## Computed lattice parameter c, mean nearest-neighbour distance and density of crystals of space group I4_1/a

For 7 crystals of space group I4_1/a we compute the lattice parameter c, mean nearest-neighbour distance and density with HSE06 in VASP. The table gives the values. We take the mean atomic mass directly from the formula, not from the calculations.

<table>
<tr><th>crystal</th><th>c (Å)</th><th>mean atomic mass (u)</th><th>mean nearest-neighbour distance (Å)</th><th>density (g/cm³)</th></tr>
<tr><td>HfSnO4</td><td>10.505</td><td>60.2</td><td>1.9965</td><td>8.9</td></tr>
<tr><td>ZrHfO4</td><td>10.352</td><td>55.6</td><td>2.0541</td><td>8.4</td></tr>
<tr><td>SrWO4</td><td>12.008</td><td>55.9</td><td>1.9200</td><td>6.2</td></tr>
<tr><td>ZrGeO4</td><td>10.553</td><td>38.0</td><td>1.8290</td><td>6.1</td></tr>
<tr><td>VInO4</td><td>11.047</td><td>38.3</td><td>1.8004</td><td>5.8</td></tr>
<tr><td>BaMoO4</td><td>12.783</td><td>49.5</td><td>1.9282</td><td>4.9</td></tr>
<tr><td>CaWS4</td><td>15.393</td><td>58.7</td><td>2.3146</td><td>4.0</td></tr>
</table>

The density spans from 4.0 g/cm³ for CaWS4 to 8.9 g/cm³ for HfSnO4. Sorting by lattice parameter c, we find that the density mostly falls as the lattice parameter c rises. A case that does not fit is the comparison of HfSnO4 (lattice parameter c 10.505 Å, density 8.9 g/cm³) with ZrHfO4 (lattice parameter c 10.352 Å, density 8.4 g/cm³), where the larger lattice parameter c is accompanied by a higher density. The lattice parameter c barely separates HfSnO4 (10.505 Å) from ZrGeO4 (10.553 Å), while the density does: 8.9 g/cm³ against 6.1 g/cm³.